### Calculated minimum optical phonon frequency, formation energy and lattice parameter a for crystals of space group I4/mcm

This table covers 10 crystals of space group I4/mcm. It gives their minimum optical phonon frequency, formation energy and lattice parameter a, calculated with PBE. The program was the unnamed code. The mass column needs no calculation. The formula fixes it.

```
crystal	min. optical phonon at Γ (cm⁻¹)	mean atomic mass (u)	formation energy (eV/atom)	a (Å)
Na2Hg	32.0	82.19	-0.19	7.5748
ZnPbSe2	-36.9	107.63	-0.48	7.5484
ZnPbS2	-48.8	84.17	-0.51	7.2428
MgPbS2	-55.0	73.91	-0.83	7.2851
KSn2Cl5	-32.8	56.72	-1.31	8.1108
SrSnO3	-89.9	50.87	-2.19	5.7344
ScBiO3	-205.9	60.39	-2.21	5.7156
YAlO3	-175.2	32.78	-3.25	5.2501
YScO3	-248.8	36.37	-3.34	5.6262
LaScO3	-160.8	46.37	-3.46	5.7306
```

In most cases a higher minimum optical phonon frequency goes with a larger lattice parameter a. This is a tendency, not a law. An exception: Na2Hg has a higher minimum optical phonon frequency than KSn2Cl5 (32.0 cm⁻¹ against -32.8 cm⁻¹). Its lattice parameter a is smaller all the same (7.5748 Å against 8.1108 Å).

Na2Hg has the highest minimum optical phonon frequency in the table, 32.0 cm⁻¹. YScO3 has the lowest minimum optical phonon frequency, -248.8 cm⁻¹. Split the table. The 5 crystals that contain oxygen average -176.1 cm⁻¹ in minimum optical phonon frequency. The others average -28.3 cm⁻¹. In this table a negative frequency stands for an imaginary one. An imaginary frequency means the structure is not stable in this form.